**Computed electron affinity, ionisation energy and minimum direct gap of sheets that contain tellurium**

The table below lists the electron affinity, ionisation energy and minimum direct gap of 8 sheets that contain tellurium. All values were calculated with HSEsol in VASP. Structural relaxation preceded these calculations and was performed with rev-vdW-DF2.

```
crystal                              form  electron affinity (eV)  ionisation energy (eV)  minimum direct gap (eV)
SnSb2Te4                         2 layers                   4.436                   4.959                    0.522
PbSb2Te4    parallel, Te over a deeper Te                   4.463                   5.077                    0.614
GeSnSb4Te8                   single layer                   4.246                   5.055                    0.993
SnTe                         single layer                   3.895                   4.713                    1.146
GeBi2Te4                     single layer                   4.246                   5.595                    1.414
Mo2Te3Se                         2 layers                   3.674                   5.006                    1.547
WTe2                         single layer                   3.501                   5.101                    1.600
MoTe2       turned 180°, Te over a hollow                   3.767                   5.305                    1.606
```

A larger minimum direct gap is, for the most part, accompanied by a smaller electron affinity. PbSb2Te4 and SnSb2Te4 do not follow the tendency. The minimum direct gap is 0.614 eV for PbSb2Te4 and 0.522 eV for SnSb2Te4, so larger for PbSb2Te4, while the electron affinity of PbSb2Te4 (4.463 eV) is larger than that of SnSb2Te4 (4.436 eV). On average, the electron affinity is 4.382 eV for the 3 crystals that contain antimony and 3.817 eV for the others.